Calculated change in volume per atom, density of states near the Fermi level and distance to the site's neighbours for point defects in crystals that contain calcium

Listed here are 10 point defects in crystals that contain calcium with their change in volume per atom, density of states near the Fermi level and distance to the site's neighbours, as calculated with PBEsol in VASP.

| crystal | crystal structure | defect | change in volume (%) | DOS within 0.4 eV of the Fermi level (states/eV per atom) | mean distance to neighbours (Å) |
|---|---|---|---|---|---|
| Ca2Pd3Ge | R-3m | 25% Zr | -2.7 | 0.51 | 3.14 |
| CaPd2 | cubic Laves | 25% Hf | -2.7 | 0.53 | 3.13 |
| CaAl2 | cubic Laves | Si-doped, cell of 24 atoms | -1.2 | 0.49 | 2.79 |
| CaMgNi4 | F-43m | Cu-doped, cell of 24 atoms | 0.6 | 0.86 | 2.47 |
| CaSi2 | R-3m | 6.25% Al | 1.3 | 0.20 | 2.40 |
| CaSi | Cmcm | 12.5% Ga | 1.4 | 0.40 | 2.49 |
| CaSiGe | R3m | 12.5% Sb | 1.5 | 0.31 | 2.64 |
| CaCuO2 | P4/mmm | Bi-doped, cell of 32 atoms | 1.8 | 0.17 | 2.49 |
| Ca3AuN | Pm-3m | 25% C | 2.5 | 0.56 | 2.44 |
| CaCuH3 | cubic perovskite | Ga-doped, cell of 40 atoms | 4.2 | 0.06 | 1.99 |

On the whole, the distance to the site's neighbours is smaller where the change in volume per atom is larger. Compare CaSiGe with 12.5% Sb and Cu-doped CaMgNi4. Although the change in volume per atom of CaSiGe with 12.5% Sb (1.5 %) is larger than that of Cu-doped CaMgNi4 (0.6 %), the distance to the site's neighbours of CaSiGe with 12.5% Sb (2.64 Å) is larger than that of Cu-doped CaMgNi4 (2.47 Å).